Computed density, band gap and mean nearest-neighbour distance of crystals of space group R3m that contain sulfur

We calculated the density, band gap and mean nearest-neighbour distance of 13 crystals of space group R3m that contain sulfur. The method was PBE, and the program was VASP 6.6.1. The results fill the table below. No calculation went into the mean atomic mass. The formula determines it.

| crystal | mean atomic mass (u) | density (g/cm³) | band gap (eV) | mean nearest-neighbour distance (Å) |
|---|---|---|---|---|
| AuBiSeS | 129.2 | 9.2 | 0.00 | 2.7978 |
| Hg7Se5S2 | 133.1 | 7.4 | 0.00 | 2.6686 |
| Tl3S3N | 103.3 | 6.6 | 0.27 | 2.3107 |
| EuCdTeS | 106.0 | 6.3 | 0.00 | 2.9101 |
| Mg3Hg4Se5S2 | 95.3 | 5.7 | 0.00 | 2.6023 |
| Ge3SnSe3S | 75.7 | 5.2 | 0.39 | 2.7056 |
| Cu5SeS4 | 52.5 | 4.8 | 0.00 | 2.2641 |
| MoSn3TeS7 | 67.0 | 4.4 | 0.00 | 2.5386 |
| MgCd3SeS3 | 67.1 | 4.3 | 0.97 | 2.5451 |
| MgZn4Se2S3 | 54.0 | 4.1 | 1.44 | 2.4050 |
| CuBS2 | 34.6 | 3.9 | 0.21 | 1.9789 |
| CaSnS3 | 51.0 | 3.6 | 0.35 | 2.6768 |
| MgS | 28.2 | 2.0 | 3.38 | 2.4634 |

The band gap and the density tend to move in opposite directions. Where the band gap is larger, the density is usually lower. The tendency does not hold for Tl3S3N and MoSn3TeS7. With 0.27 eV against 0.00 eV, Tl3S3N has the larger band gap, but with 6.6 g/cm³ against 4.4 g/cm³, its density is higher. 4 crystals in the table contain magnesium. Their mean band gap is 1.45 eV. For the rest, it is 0.14 eV.